Minimum direct gap and elastic constant C44, computed for crystals that contain oxygen

So what's in the table: 11 crystals that contain oxygen, with minimum direct gap and elastic constant C44 for each, worked out using PBE in GPAW.

\begin{tabular}{lrr}
\hline
crystal & minimum direct gap (eV) & C44 (GPa) \\
\hline
CdMoSnO6 (P312) & 2.08 & 18.50 \\
LaYO3 (P3m1) & 4.43 & 62.26 \\
AlAgO2 (R-3m) & 2.95 & 20.68 \\
PbTiO3 (cubic perovskite) & 1.65 & 96.39 \\
NaTaO3 (P4/mbm) & 2.61 & 85.03 \\
CaSiO3 (cubic perovskite) & 4.42 & 198.69 \\
Sr2Ta2O7 (Fd-3m) & 1.66 & 110.05 \\
ZrO2 (P4\_2/nmc) & 4.16 & 9.24 \\
Ba2NbBiO6 (Fm-3m) & 2.22 & 37.22 \\
Mg2GeO4 (P-3m1) & 3.28 & 59.28 \\
GeSnO4 (I-4m2) & 1.62 & 58.15 \\
\hline
\end{tabular}

As far as this table goes, elastic constant C44 and minimum direct gap look unrelated. The range of elastic constant C44 runs from 9.24 GPa for ZrO2 up to 198.69 GPa for CaSiO3. The elastic constant C44 of Mg2GeO4 is 59.28 GPa, that of GeSnO4 is 58.15 GPa, so hardly any difference. Their minimum direct gap, though, is 3.28 eV versus 1.62 eV.